**Density of states near the Fermi level and maximum atomic spin moment of crystals that contain palladium**

Calculated density of states near the Fermi level and maximum atomic spin moment of 14 crystals that contain palladium are given below. Method: PBE. Program: FLEUR. Before these calculations, all structures had been relaxed with PBEsol. Unlike the other values, the mean atomic mass is not computed. It is derived from the formula.

| crystal | structure | DOS within 0.2 eV of the Fermi level (states/eV per atom) | mean atomic mass (u) | max. spin moment of an atom (μB) |
|---|---|---|---|---|
| FeCo2Pd | P4/mmm | 0.9 | 70.0 | 2.81 |
| ZnCo3Au3Pd | P4mm | 1.0 | 117.4 | 1.88 |
| Mn2PdSe2S | P3m1 | 0.3 | 67.7 | 3.86 |
| Co5Ni4Pd | P3m1 | 1.0 | 63.6 | 1.81 |
| Fe2PdPt | C2/m | 0.8 | 103.3 | 2.90 |
| FePd | P-3m1 | 1.0 | 81.1 | 2.85 |
| Fe3PdIr3 | R3 | 1.2 | 121.5 | 2.53 |
| Co2Pd | C2/c | 0.9 | 74.8 | 1.83 |
| Ni2PdPt | I-4m2 | 1.5 | 104.7 | 0.78 |
| Ni3Pd | Pmmm | 1.6 | 70.6 | 0.74 |
| FeCoPdRu | Pmmm | 1.2 | 80.6 | 2.51 |
| FePd | WC type | 0.9 | 81.1 | 2.87 |
| Fe3Pd | Cu3Au type | 1.1 | 68.5 | 2.70 |
| MnFePd6 | Fm-3m | 0.8 | 93.7 | 3.77 |

In most cases, the larger the maximum atomic spin moment, the lower the density of states near the Fermi level. Compare Fe3Pd and Co2Pd: maximum atomic spin moment 2.70 μB against 1.83 μB, density of states near the Fermi level 1.1 states/eV per atom against 0.9 states/eV per atom. Here the larger maximum atomic spin moment comes with a density of states near the Fermi level that is higher.

The same departure occurs for Fe3PdIr3 relative to Co5Ni4Pd: with maximum atomic spin moment at 2.53 μB against 1.81 μB, the density of states near the Fermi level of Fe3PdIr3 is higher, at 1.2 states/eV per atom against 1.0 states/eV per atom. Mean maximum atomic spin moment: 1.11 μB for the 3 crystals that contain nickel, 2.77 μB for the rest.